**Calculated outward shift of the neighbours, density of states near the Fermi level and maximum shift of a host atom for gold vacancies**

This table holds the calculated outward shift of the neighbours, density of states near the Fermi level and maximum shift of a host atom of 6 gold vacancies. The calculations were done in GPAW at the PBEsol level.

```
crystal     crystal structure                                       defect  mean outward shift of neighbours (Å)  DOS within 0.4 eV of the Fermi level (states/eV per atom)  max. shift of a host atom (Å)
CdAu                     R-3m                 Au vacancy, cell of 31 atoms                                -0.045                                                       0.30                           0.07
Ag3Au3Sn2               P-6m2                 Au vacancy, cell of 23 atoms                                -0.053                                                       0.30                           0.12
In2Au            antifluorite                 Au vacancy, cell of 23 atoms                                -0.137                                                       0.35                           0.14
Li4Au2SiSn                R3m  Au vacancy (11-fold site), cell of 31 atoms                                -0.042                                                       0.27                           0.22
MnAuSn           half-Heusler                 Au vacancy, cell of 23 atoms                                -0.184                                                       0.36                           0.26
Ga2InAu2             P6_3/mmc                 Au vacancy, cell of 29 atoms                                -0.170                                                       0.36                           0.28
```

On the whole, a higher density of states near the Fermi level tends to come with a smaller outward shift of the neighbours. Looking at the outward shift of the neighbours column, the values range from -0.184 Å for the Au vacancy in MnAuSn up to -0.042 Å for the Au vacancy in Li4Au2SiSn.